### Bulk modulus and volume per atom across a set of crystals of the CsCl type

The following table summarises calculated bulk modulus and volume per atom for 10 crystals of the CsCl type, obtained with rev-vdW-DF2 in CP2K.

```
crystal  bulk modulus (GPa)  volume per atom (Å³)
RuSi                 250.64                  12.7
GaRu                 205.78                  13.9
TaW                  252.33                  16.8
HfRu                 204.09                  16.9
ScCu                  94.04                  16.9
ZrZn                 111.04                  18.4
ScZn                  77.04                  18.5
ScAl                  76.59                  19.1
YZn                   63.31                  22.5
LaZn                  49.13                  26.6
```

The volume per atom ranges from 12.7 Å³ for RuSi to 26.6 Å³ for LaZn. The bulk modulus and the volume per atom broadly move in opposite directions. Where the bulk modulus is higher, the volume per atom is usually smaller. The trend does not hold for every pair. For TaW the bulk modulus is 252.33 GPa, higher than the 250.64 GPa of RuSi, but the volume per atom of TaW is 16.8 Å³, which is larger than the 12.7 Å³ found for RuSi.